Crystals that contain carbon: density and mean nearest-neighbour distance

For 16 crystals that contain carbon, the density and mean nearest-neighbour distance were calculated with PBEsol using GPAW 26.7.0, and the results are given below. The mean atomic mass in the table is not a calculated result but follows directly from the formula.

```
crystal           mean atomic mass (u)  density (g/cm³)  mean nearest-neighbour distance (Å)
TaW2CN2 (P-6m2)                   98.1             15.8                                 2.19
ZrHf2CN2 (Pm)                     81.4             11.4                                 2.26
LaLuCO (R3m)                      85.5              8.9                                 2.45
HfSiC2 (Cm)                       57.6              7.3                                 1.97
Si2PbC3 (P3m1)                    49.9              6.5                                 1.93
Ti2WSiC4 (P3m1)                   44.5              6.1                                 1.96
TiGeSnC (P3m1)                    62.8              5.7                                 2.18
ZrSi2Ge2C (P3m1)                  50.8              5.2                                 2.22
LaYB4C4 (P4/m)                    31.9              5.0                                 1.77
TaSi5C6 (P3m1)                    32.8              5.0                                 1.91
Si4SnC5 (I-4)                     29.1              4.3                                 1.92
Si8Ge7C (C2)                      46.6              3.9                                 2.24
Si4GeC5 (I-4)                     24.5              3.8                                 1.90
SiC2 (P-3m1)                      17.4              3.2                                 1.63
CsC8 (P6/mmm)                     25.4              3.0                                 1.63
Na6TeC (R-3m)                     34.7              2.1                                 2.73
```

As a tendency, the mean nearest-neighbour distance increases with the mean atomic mass, so crystals with a higher mean atomic mass mostly show a larger mean nearest-neighbour distance. Compared with Na6TeC, TiGeSnC has a higher mean atomic mass (62.8 u against 34.7 u) but a smaller mean nearest-neighbour distance (2.18 Å against 2.73 Å), which runs against the trend. HfSiC2 and Si8Ge7C form another exception: HfSiC2 has the higher mean atomic mass (57.6 u against 46.6 u), but its mean nearest-neighbour distance of 1.97 Å is smaller than the 2.24 Å of Si8Ge7C.